Using VASP 6.6.1 and the LDA method, we computed the minimum direct gaps for 13 crystals that contain oxygen, and the table gathers them in one place. Before these calculations, each structure was relaxed with another method, r2SCAN. The mean atomic mass was not computed in the calculations but derived from the formula.

```
crystal	minimum direct gap (eV)	mean atomic mass (u)
Si2SnO6 (C222)	3.2	30
Ca2SO (Pmma)	0.9	32
ZrO2 (Pbca)	3.7	41
LaNbO4 (P-4m2)	2.0	49
BaSrZr2O6 (I-42m)	3.4	50
GaIn3O6 (R3)	1.5	51
In2O3 (C2/m)	0.9	56
ZrHfO4 (Pc)	3.7	56
La3NbO7 (Pnma)	3.0	57
CaPbO3 (R-3)	1.8	59
TaInO4 (P2/c)	3.8	60
Ba3In2O6 (I4/mmm)	1.4	67
HfCdO3 (R-3)	3.1	68
```

In this table, the mean atomic mass and the minimum direct gap show no clear relation to each other. Although In2O3 and La3NbO7 share almost the same mean atomic mass, 56 u and 57 u, the minimum direct gap of In2O3 is 0.9 eV and that of La3NbO7 is 3.0 eV. If we separate the 3 crystals that contain zirconium from the rest, the mean minimum direct gap comes to 3.6 eV for that group and 2.2 eV for the others.